Calculated elastic constant C12, mean nearest-neighbour distance and elastic constant C44 of crystals of two elements

This table gives calculated elastic constant C12, mean nearest-neighbour distance and elastic constant C44 for 12 crystals of two elements. The method is PET-MAD-S 1.6, and the program is UPET 0.3.1.

```
crystal   structure  C12 (GPa)  mean nearest-neighbour distance (Å)  C44 (GPa)
KI        CsCl type       3.29                                3.709        4.5
YTe       rock salt      17.99                                3.077        3.5
SnP           P-3m1      36.66                                2.424       24.8
AlSb       wurtzite      36.87                                2.675       21.4
ThAs      CsCl type      47.19                                3.151        3.2
ScRu      CsCl type      75.22                                2.767       42.1
Cu3Au    Cu3Au type     111.83                                2.647       69.0
RhMo3         Pm-3n     112.60                                2.550       74.7
ZnCu      CsCl type     113.29                                2.527       93.8
TaAs          P-62m     121.15                                2.526       75.8
Zn3O4         Fd-3m     150.67                                1.974       73.6
TaSi         I4_1md     164.81                                2.581      112.9
```

Crystals with a higher elastic constant C12 mostly have a higher elastic constant C44 as well. ThAs and KI go against the tendency. With 47.19 GPa against 3.29 GPa, the elastic constant C12 of ThAs is higher, while its elastic constant C44, 3.2 GPa, is lower than that of KI, 4.5 GPa. The trend also fails for Zn3O4 relative to ZnCu. Although its elastic constant C12 is higher (150.67 GPa versus 113.29 GPa), Zn3O4 has an elastic constant C44 of 73.6 GPa, which is lower than the 93.8 GPa of ZnCu. Of all entries, TaSi shows the highest elastic constant C44 and ThAs the lowest elastic constant C44.